Crystals that contain platinum: density of states near the Fermi level and formation energy

This table covers 6 crystals that contain platinum. For each crystal it gives the density of states near the Fermi level and formation energy. The values come from calculations with AM05, run in Quantum ESPRESSO.

| crystal | structure | DOS within 0.2 eV of the Fermi level (states/eV per atom) | formation energy (eV/atom) |
|---|---|---|---|
| CoPt | CsCl type | 1.68 | 0.130 |
| FeNi2Pt | P-3m1 | 1.11 | 0.003 |
| ZnPt3 | Cu3Au type | 0.84 | -0.317 |
| Pt3N | P6_322 | 0.41 | 0.691 |
| Al2CuPt | P-3m1 | 0.40 | -0.413 |
| KPtF3 | cubic perovskite | 0.26 | -1.461 |

- The highest formation energy belongs to Pt3N. The lowest formation energy belongs to KPtF3.
- As a rule, a higher density of states near the Fermi level goes with a higher formation energy in this table.
- Compare FeNi2Pt with Pt3N. The density of states near the Fermi level is higher for FeNi2Pt (1.11 states/eV per atom against 0.41 states/eV per atom). The formation energy is lower for FeNi2Pt (0.003 eV/atom against 0.691 eV/atom). This runs against the tendency.